Table entries give the formation energy, lattice parameter c, density and lattice parameter b for 7 crystals of space group Pmm2 that contain nitrogen. These values come from rev-vdW-DF2 calculations carried out in Quantum ESPRESSO.

\begin{tabular}{lrrrr}
\hline
crystal & formation energy (eV/atom) & c (Å) & density (g/cm³) & b (Å) \\
\hline
In2B2PN3 & 0.6338 & 5.5922 & 4.381 & 6.3724 \\
InB3As2N2 & 0.3590 & 5.8032 & 4.618 & 6.1229 \\
GaB3As2N2 & 0.1369 & 5.5140 & 4.164 & 6.3851 \\
AlB3As2N2 & -0.0293 & 5.5007 & 3.591 & 6.3019 \\
B2PN & -0.2789 & 5.0523 & 2.206 & 7.0072 \\
GaBN2 & -0.4917 & 5.0815 & 3.965 & 6.4174 \\
Al3Ga5N8 & -0.5206 & 5.7379 & 5.170 & 6.6257 \\
\hline
\end{tabular}

Crystals with a higher formation energy tend to have a smaller lattice parameter b. The tendency does not hold for In2B2PN3 and InB3As2N2. Of the two, In2B2PN3 has the higher formation energy, at 0.6338 eV/atom compared with 0.3590 eV/atom. Its lattice parameter b, however, is larger: 6.3724 Å compared with 6.1229 Å. The lattice parameter b ranges from 6.1229 Å for InB3As2N2 to 7.0072 Å for B2PN. The 3 crystals that contain arsenic have a mean lattice parameter b of 6.2700 Å. For the others, the mean is 6.6057 Å. The series AlB3As2N2 6.3019 Å, GaB3As2N2 6.3851 Å, InB3As2N2 6.1229 Å shows no steady trend in the lattice parameter b as one element moves down its group.

Such calculations do not establish that the crystals can be made. Some of them have been described only on paper.